For 10 crystals of three elements, we calculated the effective electron mass and minimum direct gap with LAK in VASP, and the results are listed in the table. Keep in mind that the structures were not relaxed with the same method: the relaxation was done with r2SCAN. Do not confuse the mean atomic mass with the calculated values. It is taken from the formula.

```
crystal	structure	electron mass (mₑ)	mean atomic mass (u)	minimum direct gap (eV)
Sc4AsN3	Cm	0.92	37.10	1.9
HfSi5N8	I-4	0.83	30.78	4.4
ZrWO5	I4mm	0.49	50.72	1.9
Ga2CdO4	spinel	0.24	45.12	2.7
Zn7SeS6	Imm2	0.21	52.07	2.9
GaAlAs2	Cm	0.20	61.64	1.8
Mg3Zn5Se8	Pm	0.18	64.47	2.8
Zn4HgTe5	I-4	0.10	110.01	1.4
In8As5P3	Pm	0.06	86.63	0.9
GaInSb2	Pmn2_1	0.02	107.02	0.3
```

Here minimum direct gap and mean atomic mass tend to go in opposite directions: where the minimum direct gap is larger, the mean atomic mass is mostly lower. Zn7SeS6 and Sc4AsN3 run against this: Zn7SeS6 has the larger minimum direct gap (2.9 eV against 1.9 eV), yet its mean atomic mass is higher (52.07 u against 37.10 u). Another pair that goes against the trend is Mg3Zn5Se8 and ZrWO5. The minimum direct gap of Mg3Zn5Se8 is larger, 2.8 eV versus 1.9 eV, but its mean atomic mass of 64.47 u is higher than the 50.72 u of ZrWO5.